Computed values for point defects in crystals that contain silicon: outward shift of the neighbours and maximum gap near the Fermi level

With PBEsol in GPAW, the outward shift of the neighbours and maximum gap near the Fermi level were calculated for 16 point defects in crystals that contain silicon. The results are listed in the table.

```
crystal    crystal structure                                                                                        defect  mean outward shift of neighbours (Å)  max. gap near the Fermi level (eV)
Si7Ge3                  Imm2                                             Si-on-Ge antisite (site 1 of 2), cell of 30 atoms                                 -0.04                               0.514
CdMoSiO6                P312                                                                   O vacancy, cell of 26 atoms                                  0.28                               1.930
Zr2SiGeO8                I-4                                                    Zr vacancy (site 2 of 2), cell of 23 atoms                                  0.20                               3.186
GeSiC2                  P3m1                                              C-on-Si antisite (site 2 of 2), cell of 32 atoms                                 -0.19                               1.082
Si4SnC5                  I-4                                                            C-on-Si antisite, cell of 40 atoms                                 -0.23                               1.520
Si3Ge2                  Imm2                                             Ge-on-Si antisite (site 4 of 6), cell of 30 atoms                                  0.04                               0.307
Si3Ge                    R3m                                            Ge-on-Si antisite (next to 4 Si), cell of 64 atoms                                  0.04                               0.419
Si3Ge3N8                  R3                                           N vacancy (next to 2 Ge and 1 Si), cell of 27 atoms                                 -0.11                               1.006
Si5Sn                  I-4m2                                                           Si-on-Sn antisite, cell of 30 atoms                                 -0.17                               0.329
Si2SnC3                I-4m2                                                            C-on-Sn antisite, cell of 30 atoms                                 -0.44                               1.228
SiGe                    P3m1                                   Si-on-Ge antisite (next to 3 Ge and 1 Si), cell of 32 atoms                                 -0.03                               0.344
SiC                    I-4m2                     C-on-Si antisite, +1% biaxial strain in the (001) plane, cell of 32 atoms                                 -0.22                               1.092
SiGeO4                  Cmmm  O vacancy (next to 1 Ge and 2 Si), −1.5% biaxial strain in the (001) plane, cell of 23 atoms                                 -0.17                               3.112
Si5GeSn2               P-42m                                                           Sn-on-Ge antisite, cell of 32 atoms                                  0.14                               0.313
Si7Ge                    R3m                                                    Si vacancy (site 4 of 7), cell of 31 atoms                                  0.18                               0.256
Si3C5                  P-43m                                                     C vacancy (next to 4 C), cell of 31 atoms                                  0.44                               1.152
```

- At the top of the range in outward shift of the neighbours stands the C vacancy in Si3C5, with 0.44 Å. At the bottom stands the C-on-Sn antisite in Si2SnC3, with -0.44 Å.
- In this table, no clear relation is seen between outward shift of the neighbours and maximum gap near the Fermi level.
- A mean outward shift of the neighbours of -0.17 Å is obtained for the 4 crystals that contain tin. The remaining crystals give 0.04 Å.